# Calculated elastic constant C12 and elastic constant C33 of crystals of space group P3m1

The table lists the elastic constant C12 and elastic constant C33 of 12 crystals of space group P3m1, calculated with MACE-MPA-0 in MACE.

| crystal | C12 (GPa) | C33 (GPa) |
|---|---|---|
| CoNi2Ir3Si3 | 210.3 | 226.1 |
| TaNbVC3 | 178.9 | 502.2 |
| InCuPd | 101.5 | 165.0 |
| Al2GaPt2 | 104.0 | 259.6 |
| Nb6WC2N5 | 242.9 | 609.6 |
| ZrHf2TaN4 | 171.9 | 507.6 |
| CeLuO3 | 140.7 | 142.1 |
| InAuSb2 | 38.9 | 62.6 |
| TiMoCN | 199.0 | 551.4 |
| LiCrAsI | 24.8 | 59.0 |
| Ga3SbP2 | 39.7 | 131.8 |
| MgZn2Te3 | 30.1 | 78.0 |

- The elastic constant C12 and the elastic constant C33 generally rise together across the table.
- The tendency does not hold for CoNi2Ir3Si3 and ZrHf2TaN4. The elastic constant C12 of CoNi2Ir3Si3 is higher, 210.3 GPa against 171.9 GPa, but its elastic constant C33, 226.1 GPa, is lower than that of ZrHf2TaN4, 507.6 GPa.
- Averaged over the 3 crystals that contain nitrogen, the elastic constant C33 is 556.2 GPa, against 180.7 GPa for the rest.